Crystals of space group Cmcm that contain oxygen: density and volume per atom

For 13 crystals of space group Cmcm that contain oxygen the density and volume per atom were computed with MACE-MPA-0, using MACE 0.3.16, and the results are listed below. The mean atomic mass in the table is not a calculated result. It follows directly from the formula.

| crystal | density (g/cm³) | volume per atom (Å³) | mean atomic mass (u) |
|---|---|---|---|
| VCrO4 | 3.7 | 12.367 | 28 |
| Hf3N2O3 | 9.0 | 14.163 | 76 |
| MgSO4 | 2.9 | 11.484 | 20 |
| InCd2O | 7.4 | 20.009 | 89 |
| Li4TiO4 | 2.5 | 10.381 | 16 |
| SrZnO2 | 5.4 | 14.309 | 46 |
| Y2HfO5 | 5.7 | 15.886 | 55 |
| FePO4 | 3.7 | 11.295 | 25 |
| KTaO3 | 4.3 | 20.528 | 54 |
| Y2TiO5 | 4.2 | 14.932 | 38 |
| FeAsO4 | 4.4 | 12.325 | 32 |
| Y2ZrO5 | 4.5 | 16.105 | 44 |
| Hf2ZnO5 | 7.6 | 13.758 | 63 |

The volume per atom and the mean atomic mass broadly move together here. A larger volume per atom usually means a higher mean atomic mass, though not in every case. The trend does not hold everywhere. Y2ZrO5 has a larger volume per atom than Hf3N2O3 (16.105 Å³ vs. 14.163 Å³), and still its mean atomic mass (44 u) is lower than that of Hf3N2O3 (76 u).

Y2TiO5 and Hf2ZnO5 are another exception: Y2TiO5 has the larger volume per atom of the two (14.932 Å³ against 13.758 Å³), yet its mean atomic mass is lower, at 38 u compared with 63 u for Hf2ZnO5. With volumes per atom of 14.163 Å³ and 14.309 Å³, Hf3N2O3 and SrZnO2 are very close in volume per atom. Their mean atomic masses, 76 u and 46 u, are not. At the top end of the volume per atom column sits KTaO3 with 20.528 Å³. At the bottom end sits Li4TiO4 with 10.381 Å³. Replacing one element by the next one down its group gives Y2TiO5 14.932 Å³, Y2ZrO5 16.105 Å³, Y2HfO5 15.886 Å³, and the volume per atom shows no steady trend.